## Crystals of two elements: calculated Fermi velocity and density of states near the Fermi level

The table below lists the Fermi velocity and density of states near the Fermi level of 10 crystals of two elements, calculated with MVS in VASP 6.6.1. Structures used here had been relaxed beforehand with r2SCAN.

| crystal | structure | mean Fermi velocity (×10⁵ m/s) | DOS within 0.2 eV of the Fermi level (states/eV per atom) |
|---|---|---|---|
| ThPb | I4_1/amd | 4.77 | 0.713 |
| Ni3Pt | Cu3Au type | 2.83 | 1.430 |
| GaFe3 | Cu3Au type | 3.26 | 0.550 |
| ThPb | P4/mmm | 4.83 | 0.607 |
| Ga2Pd | antifluorite | 11.96 | 0.345 |
| PdSi2 | fluorite | 8.04 | 0.268 |
| Zr3Ga | Cu3Au type | 3.54 | 0.710 |
| GaPd | CsCl type | 8.81 | 0.360 |
| InPd | CsCl type | 11.35 | 0.303 |
| NbS | NiAs type | 5.30 | 0.666 |

- Crystals with a higher density of states near the Fermi level mostly have a lower Fermi velocity, though not in every case.
- Against the tendency, ThPb (I4_1/amd) shows a higher density of states near the Fermi level than GaFe3 (0.713 states/eV per atom vs. 0.550 states/eV per atom), while its Fermi velocity is higher (4.77 ×10⁵ m/s vs. 3.26 ×10⁵ m/s).
- The 4 crystals that contain palladium have a mean Fermi velocity of 10.04 ×10⁵ m/s. The others average 4.09 ×10⁵ m/s.